For 7 crystals that contain nickel we calculated the Fermi velocity, degree of spin polarisation near the Fermi level and net spin moment per atom with PBEsol, using Elk, and the results are collected in the table below. Each structure was first relaxed with PBE, and these calculations started from the result. The column of mean atomic masses is derived from the formulas, not from the calculations.

```json
[
  {"crystal": "MnNi", "structure": "CsCl type", "mean Fermi velocity (×10⁵ m/s)": 3.548, "degree of spin polarisation (%)": 60, "net moment per atom (μB)": 2.2, "mean atomic mass (u)": 56.82},
  {"crystal": "FeNi", "structure": "CsCl type", "mean Fermi velocity (×10⁵ m/s)": 2.599, "degree of spin polarisation (%)": 79, "net moment per atom (μB)": 1.8, "mean atomic mass (u)": 57.27},
  {"crystal": "MnNi3", "structure": "Cu3Au type", "mean Fermi velocity (×10⁵ m/s)": 2.439, "degree of spin polarisation (%)": 8, "net moment per atom (μB)": 1.2, "mean atomic mass (u)": 57.75},
  {"crystal": "MnInNi2", "structure": "Heusler", "mean Fermi velocity (×10⁵ m/s)": 4.593, "degree of spin polarisation (%)": 34, "net moment per atom (μB)": 1.1, "mean atomic mass (u)": 71.79},
  {"crystal": "NiMoSi", "structure": "half-Heusler", "mean Fermi velocity (×10⁵ m/s)": 1.978, "degree of spin polarisation (%)": 22, "net moment per atom (μB)": 0.5, "mean atomic mass (u)": 60.91},
  {"crystal": "VNiSi", "structure": "half-Heusler", "mean Fermi velocity (×10⁵ m/s)": 1.331, "degree of spin polarisation (%)": 81, "net moment per atom (μB)": 0.3, "mean atomic mass (u)": 45.91},
  {"crystal": "AlNi3", "structure": "Cu3Au type", "mean Fermi velocity (×10⁵ m/s)": 2.339, "degree of spin polarisation (%)": 43, "net moment per atom (μB)": 0.2, "mean atomic mass (u)": 50.77}
]
```

Across the table, the Fermi velocity ranges from 1.331 ×10⁵ m/s for VNiSi to 4.593 ×10⁵ m/s for MnInNi2. On the whole, crystals with a higher Fermi velocity also tend to have a larger net spin moment per atom, although the trend is not without exceptions. A counterexample is MnInNi2, whose Fermi velocity (4.593 ×10⁵ m/s) is higher than that of FeNi (2.599 ×10⁵ m/s) but whose net spin moment per atom (1.1 μB) is smaller than the value for FeNi (1.8 μB). Averaged over the 3 crystals that contain manganese, the Fermi velocity is 3.527 ×10⁵ m/s, whereas the remaining crystals average 2.062 ×10⁵ m/s.